For 15 films with (110) faces, the surface energy, density of states near the Fermi level and mean nearest-neighbour distance were determined by calculation. The method was PBEsol and the code was VASP.

```
crystal        crystal structure    film  surface energy (J/m²)  DOS within 0.2 eV of the Fermi level (states/eV per atom)  mean nearest-neighbour distance (Å)
W3Mo2(110)                  C2/m   4.2 Å                    3.4                                                        1.0                                2.468
NiRu(110)                 P4/mmm   9.1 Å                    2.9                                                        1.5                                2.497
MnFe2Co(110)                P4mm   3.9 Å                    2.9                                                        1.2                                2.355
CoNiPt(110)                 I4mm   3.7 Å                    2.5                                                        1.5                                2.367
PdRh(110)                 P4/mmm   9.6 Å                    2.3                                                        1.8                                2.650
MnAl2Co(110)              P4/mmm   4.0 Å                    2.3                                                        0.9                                2.451
Al4Ni3Pt(110)             P4/mmm   8.2 Å                    1.6                                                        0.4                                2.453
ZrCd2(110)                I4/mmm   4.4 Å                    1.3                                                        1.3                                2.956
Lu2MgGa(110)             Heusler  10.0 Å                    1.1                                                        0.6                                3.012
LiPd2Sn(110)             Heusler   8.9 Å                    1.0                                                        0.4                                2.633
LuSe(110)              rock salt   3.9 Å                    1.0                                                        1.0                                2.661
YCdPt(110)                  I4mm   5.2 Å                    1.0                                                        0.8                                2.770
LaSb2(110)                  Cmce   8.9 Å                    0.9                                                        0.7                                3.005
LiHg(110)              CsCl type   4.6 Å                    0.6                                                        0.6                                2.873
Li3Cd(110)                 Fm-3m   4.7 Å                    0.6                                                        0.6                                2.851
```

On the whole, the data show an inverse tendency, with a smaller mean nearest-neighbour distance mostly found alongside a higher surface energy. Lu2MgGa(110) and Li3Cd(110) run counter to this tendency. The surface energy of Lu2MgGa(110) (1.1 J/m²) exceeds that of Li3Cd(110) (0.6 J/m²), whereas the mean nearest-neighbour distance of Lu2MgGa(110) (3.012 Å) is larger than that of Li3Cd(110) (2.851 Å).